### Crystals that contain tantalum compared by formation energy, density and mean nearest-neighbour distance

For 10 crystals that contain tantalum, the formation energy, density and mean nearest-neighbour distance listed here come from calculations with r2SCAN, carried out in VASP 6.6.1. The mean atomic mass listed in the table is not a result of the calculations. It follows directly from the chemical formula.

```
crystal       structure  formation energy (eV/atom)  mean atomic mass (u)  density (g/cm³)  mean nearest-neighbour distance (Å)
TaNb3CN3           Pmm2                       -1.04                    64              9.8                                2.192
Ta2Nb2VMoN6         P-6                       -1.13                    65              9.8                                2.058
TiTaVSi3           Imm2                       -0.16                    61              6.3                                2.485
TiTaNbSi6            P2                       -0.51                    54              6.3                                2.560
TaNbV4N6           Amm2                       -1.27                    47              8.4                                2.087
Ta3Nb3GaPt           R3                       -0.32                   136             13.1                                2.640
Ta2Mo8Si3Ge3         C2                       -0.26                    89              9.9                                2.535
Ta3VO10              P1                       -2.93                    54              7.7                                1.842
Rb2KTaO8          I-42m                       -1.59                    43              4.5                                1.864
Ba2TaBiO6         Fm-3m                       -2.80                    76              7.9                                2.234
```

The highest formation energy in the table belongs to TiTaVSi3, at -0.16 eV/atom, while Ta3VO10 sits at the other end with -2.93 eV/atom. As a rule, crystals with a higher formation energy here also have a larger mean nearest-neighbour distance, though the pattern is not without exceptions. Not every crystal follows suit. Although Ta2Nb2VMoN6 exceeds Ba2TaBiO6 in formation energy, with -1.13 eV/atom against -2.80 eV/atom, its mean nearest-neighbour distance of 2.058 Å is smaller than that of Ba2TaBiO6, which is 2.234 Å. A mean formation energy of -2.44 eV/atom for the 3 crystals that contain oxygen stands against -0.67 eV/atom for all the others.